**Calculated volume per atom, density of states near the Fermi level and density for crystals that contain nitrogen**

The values below were calculated, not measured. They cover volume per atom, density of states near the Fermi level and density for 6 crystals that contain nitrogen and were obtained with WC in SIESTA. The mean atomic mass was not calculated but followed from the formula.

```
crystal	structure	volume per atom (Å³)	DOS within 0.2 eV of the Fermi level (states/eV per atom)	density (g/cm³)	mean atomic mass (u)
Ti2CN	Pnnm	9.8	0.45	5.2	30.4
TiMoN2	P6_3/mmc	9.7	0.59	7.3	43.0
Zr2CN	Pnnm	12.4	0.38	7.0	52.1
MoN	NiAs type	9.9	0.47	9.2	55.0
Zr3HfN4	P4/mmm	11.8	0.31	8.9	63.5
Hf2CN	Pnnm	11.9	0.32	13.3	95.7
```

A tendency showed between volume per atom and density of states near the Fermi level: as one rose, the other mostly fell. Against this tendency, Zr2CN had a larger volume per atom than Zr3HfN4 (12.4 Å³ and 11.8 Å³) but a higher density of states near the Fermi level (0.38 states/eV per atom and 0.31 states/eV per atom). In density of states near the Fermi level, the table spanned 0.31 states/eV per atom (Zr3HfN4) to 0.59 states/eV per atom (TiMoN2). The series Ti2CN 0.45 states/eV per atom, Zr2CN 0.38 states/eV per atom, Hf2CN 0.32 states/eV per atom replaced one element by the next in its group, and each step lowered the density of states near the Fermi level. Ti2CN and TiMoN2 had nearly the same volume per atom (9.8 Å³ and 9.7 Å³) but clearly different density of states near the Fermi level: 0.45 states/eV per atom against 0.59 states/eV per atom.